# Density and band gap in a set of crystals of three elements

For 8 crystals of three elements, the density and band gap were calculated with PBEsol, using Quantum ESPRESSO, and the results are collected in the following table.

\begin{tabular}{lrrr}
\hline
crystal & structure & density (g/cm³) & band gap (eV) \\
\hline
TaW7N8 & Fmm2 & 16.172 & 0.000 \\
Hf2NbN3 & I4/mmm & 12.247 & 0.000 \\
TiTaMo & I4mm & 11.057 & 0.000 \\
RbAuO2 & Cmcm & 6.059 & 1.547 \\
TiNiO3 & R-3 & 5.238 & 0.705 \\
Sc6FeSb2 & P-62m & 4.991 & 0.000 \\
CaSeO4 & P6\_222 & 3.129 & 3.844 \\
Mg3Se2S & Cmc2\_1 & 2.925 & 2.726 \\
\hline
\end{tabular}

Averaged over the 3 crystals that contain oxygen, the band gap is 2.032 eV. For the remaining crystals the mean is 0.545 eV. The band gap and the density tend to move in opposite directions: where the band gap is larger, the density is usually lower. Not every pair follows this pattern. For RbAuO2 the band gap is 1.547 eV and for Sc6FeSb2 it is 0.000 eV, so RbAuO2 has the larger band gap, yet the density of RbAuO2, 6.059 g/cm³, is higher than the 4.991 g/cm³ of Sc6FeSb2.

As is usual for PBEsol, the calculated band gaps are expected to be smaller than measured values.